# Density of states near the Fermi level, outward shift of the neighbours, maximum shift of a host atom and defect formation energy of point defects in crystals that contain aluminium

This file covers 10 point defects in crystals that contain aluminium. Their density of states near the Fermi level, outward shift of the neighbours, maximum shift of a host atom and defect formation energy are results of calculations with PBEsol in VASP 6.6.1, not measured values.

| crystal | crystal structure | defect | DOS within 0.4 eV of the Fermi level (states/eV per atom) | mean outward shift of neighbours (Å) | max. shift of a host atom (Å) | defect formation energy (eV) |
|---|---|---|---|---|---|---|
| Al4CoNiRh2 | P4/mmm | Al-on-Co antisite, cell of 32 atoms | 0.45 | 0.11 | 0.112 | 1.49 |
| TiNbAlC | P-6m2 | Ti vacancy, cell of 31 atoms | 0.38 | 0.07 | 0.072 | 5.16 |
| Mo2AlN | P6_3/mmc | Al-on-Mo antisite, cell of 32 atoms | 0.63 | 0.02 | 0.046 | −0.53 |
| Nb12Al3In | Pmmm | Al vacancy (site 2 of 2), cell of 31 atoms | 1.24 | 0.00 | 0.045 | 4.02 |
| TiAl3 | C2/m | Ti vacancy, cell of 23 atoms | 0.62 | 0.00 | 0.050 | 2.24 |
| MgAl2 | P-3m1 | Mg vacancy, cell of 23 atoms | 0.43 | −0.02 | 0.060 | 0.83 |
| ZnAl6Pd | Pmmm | Pd-on-Al antisite (site 3 of 3), cell of 32 atoms | 0.37 | −0.03 | 0.065 | −1.17 |
| Al | P6_3/mmc | Al vacancy (site 2 of 2), cell of 35 atoms | 0.42 | −0.03 | 0.046 | 0.82 |
| Al4NiCu3 | Pmmm | Cu vacancy (14-fold site), cell of 31 atoms | 0.22 | −0.04 | 0.125 | 0.29 |
| AlB2As2P | P3m1 | B-on-P antisite (site 1 of 2), cell of 48 atoms | 0.09 | −0.17 | 0.195 | 2.21 |

- In general, a higher density of states near the Fermi level is accompanied by a smaller maximum shift of a host atom, with some exceptions.
- One case that departs from this is the Al-on-Co antisite in Al4CoNiRh2, whose density of states near the Fermi level of 0.45 states/eV per atom exceeds the 0.37 states/eV per atom of the Pd-on-Al antisite in ZnAl6Pd, while its maximum shift of a host atom of 0.112 Å is larger than the 0.065 Å of the Pd-on-Al antisite in ZnAl6Pd.
- Within the table, the maximum shift of a host atom is largest for the B-on-P antisite in AlB2As2P, at 0.195 Å, and smallest for the Al vacancy in Nb12Al3In, at 0.045 Å.

The defects are neutral, and their energies are for atoms exchanged with the pure elements.